I ran PBEsol calculations in GPAW 26.7.0 for 10 crystals that contain lead. The table gives their formation energy and mean nearest-neighbour distance. The mean atomic mass is simply taken from the composition.

| crystal | structure | formation energy (eV/atom) | mean nearest-neighbour distance (Å) | mean atomic mass (u) |
|---|---|---|---|---|
| Pt4GePb | P-6m2 | -0.041 | 2.6524 | 176.7 |
| PbTe | rock salt | -0.365 | 3.2144 | 167.4 |
| ScPb2PTe6 | Fm-3m | -0.019 | 2.8488 | 125.6 |
| Ge5Pb3 | Cm | 0.264 | 2.6350 | 123.1 |
| ScPb2PSe6 | Fm-3m | -0.296 | 2.6319 | 96.4 |
| Ti3Pb2S2 | R-3m | -0.664 | 2.5293 | 88.9 |
| Ge2SnPbSe2S2 | P1 | -0.363 | 2.6277 | 86.7 |
| TaFePb2O6 | Pmna | -1.786 | 2.0985 | 74.7 |
| HfTi2Pb3O9 | P4mm | -2.415 | 2.0458 | 69.3 |
| TiAl2PbO6 | P4/mmm | -2.234 | 1.9722 | 40.5 |

The mean nearest-neighbour distance of PbTe is the largest here, 3.2144 Å. The mean nearest-neighbour distance of TiAl2PbO6 is the smallest, 1.9722 Å. Crystals with a larger mean nearest-neighbour distance mostly have a higher mean atomic mass as well. It is a tendency, not a strict rule.

Against this, PbTe has a larger mean nearest-neighbour distance than Pt4GePb (3.2144 Å against 2.6524 Å). Its mean atomic mass, 167.4 u, is lower than that of Pt4GePb, 176.7 u. With 2.6524 Å and 2.6319 Å, Pt4GePb and ScPb2PSe6 are close in mean nearest-neighbour distance. In mean atomic mass they are not, at 176.7 u against 96.4 u.